Calculations with PBE0@PBE in GPAW 26.7.0 give the minimum direct gaps of the 12 crystals that contain selenium collected in the table. The geometries were not relaxed with the method used here but beforehand with rVV10. Note the difference in kind: the mean atomic mass comes from the formula, not from the calculations.

```
crystal      structure  mean atomic mass (u)  minimum direct gap (eV)
In3GeSbSe7        P3m1                    91                     1.40
Ge3SnTe2Se2         Pm                    94                     1.56
Ge4TeSe2S           Pm                    76                     1.85
GaAsP2Se6           R3                    68                     1.96
ZrSn3Se8         P-3m1                    90                     2.02
Ge3SnSe2S2          Pm                    70                     2.08
Ge7SnSe8            Cm                    79                     2.11
Bi4Se3S3            Pm                   117                     2.28
Ge2SeS          Pmn2_1                    64                     2.39
W3MoSe8          P-6m2                   107                     2.45
MoSe2         P6_3/mmc                    85                     2.55
PdPtSe4O10         P-1                    49                     3.00
```

In this table, mean atomic mass and minimum direct gap show no clear relation to each other. Dividing the table into the 6 crystals that contain germanium and those that do not gives mean minimum direct gap values of 1.90 eV and 2.38 eV respectively. No crystal in the table exceeds PdPtSe4O10 in minimum direct gap, which reaches 3.00 eV there, and none falls below In3GeSbSe7, at 1.40 eV.

The calculations leave open whether each of these crystals can be made, and some of them have so far existed only on paper.